We calculated the volume per atom and density of 10 crystals of space group I4/mmm using LDA as implemented in Quantum ESPRESSO 7.5, and the results are collected in the following table. The column of mean atomic masses is derived from the formulas and is not a result of the calculations.

| crystal | volume per atom (Å³) | density (g/cm³) | mean atomic mass (u) |
|---|---|---|---|
| SnPb4Se5 | 27.06 | 8.2 | 134.24 |
| RbZn2Al2 | 21.60 | 4.2 | 54.04 |
| KZn2Al2 | 20.29 | 3.7 | 44.76 |
| Al3In | 18.17 | 4.5 | 48.94 |
| NaZn2Al2 | 17.94 | 3.8 | 41.54 |
| Au | 16.68 | 19.6 | 196.97 |
| Nb2W | 16.46 | 12.4 | 123.22 |
| TaAl3 | 15.19 | 7.2 | 65.47 |
| TiGa3 | 14.70 | 7.3 | 64.26 |
| C | 5.82 | 3.4 | 12.01 |

The density ranges from 3.4 g/cm³ for C to 19.6 g/cm³ for Au. In general, a higher mean atomic mass goes along with a higher density in this set. Not all pairs follow the trend. For SnPb4Se5, the mean atomic mass is higher than for Nb2W (134.24 u against 123.22 u), while the density of SnPb4Se5 (8.2 g/cm³) is lower than that of Nb2W (12.4 g/cm³). The volume per atom accounts for the order of the densities. With 27.06 Å³ against 16.46 Å³, the atoms of SnPb4Se5 occupy more space than those of Nb2W, which makes SnPb4Se5 the less dense crystal despite its heavier atoms.